# Calculated net spin moment per atom and degree of spin polarisation near the Fermi level of crystals of space group P3m1

Calculations with PBEsol in Quantum ESPRESSO 7.5 supplied the net spin moment per atom and degree of spin polarisation near the Fermi level shown below for 9 crystals of space group P3m1.

<table>
<tr><th>crystal</th><th>net moment per atom (μB)</th><th>degree of spin polarisation (%)</th></tr>
<tr><td>VAlAsN</td><td>0.5</td><td>51.9</td></tr>
<tr><td>Co3NiSiPb</td><td>0.4</td><td>48.8</td></tr>
<tr><td>CoPdPt</td><td>0.9</td><td>65.0</td></tr>
<tr><td>NiCuRh</td><td>0.4</td><td>32.3</td></tr>
<tr><td>FeNi4Pt</td><td>0.9</td><td>74.1</td></tr>
<tr><td>Co8NiMo</td><td>1.3</td><td>48.1</td></tr>
<tr><td>MnHgSe2</td><td>1.2</td><td>16.1</td></tr>
<tr><td>Co8NiRu</td><td>1.3</td><td>46.0</td></tr>
<tr><td>FeCo8Ni</td><td>1.6</td><td>56.9</td></tr>
</table>

No consistent connection between the net spin moment per atom and the degree of spin polarisation near the Fermi level can be seen among these crystals. In this table the highest degree of spin polarisation near the Fermi level belongs to FeNi4Pt (74.1 %) and the lowest to MnHgSe2 (16.1 %).